This table covers 8 crystals that contain zinc. It shows bulk modulus, maximum zone-centre phonon frequency without LO shift, band gap and density. These were computed with LDA, using GPAW 26.7.0.

\begin{tabular}{lrrrrr}
\hline
crystal & structure & bulk modulus (GPa) & max. phonon at Γ, no LO shift (cm⁻¹) & band gap (eV) & density (g/cm³) \\
\hline
ZnS & wurtzite & 86.9 & 350.4 & 2.221 & 4.4 \\
ZnSe & zinc blende & 72.2 & 218.7 & 1.280 & 5.6 \\
ZnHgSe2 & P-4m2 & 64.5 & 214.0 & 0.000 & 7.2 \\
ZrZnAg2 & Heusler & 138.5 & 190.2 & 0.000 & 9.3 \\
ZnHg4Te5 & Imm2 & 48.9 & 182.2 & 0.000 & 7.9 \\
ZnHg3Te4 & P-4m2 & 49.6 & 177.0 & 0.000 & 7.8 \\
ZnHg2Te3 & I-4m2 & 49.8 & 176.8 & 0.000 & 7.6 \\
YZn & CsCl type & 72.6 & 152.5 & 0.000 & 6.1 \\
\hline
\end{tabular}

ZrZnAg2 has the highest density, at 9.3 g/cm³. ZnS has the lowest, at 4.4 g/cm³. Crystals with a larger band gap mostly have a lower density.

The volumes here come from LDA. They are usually slightly too small, so the densities are slightly too high.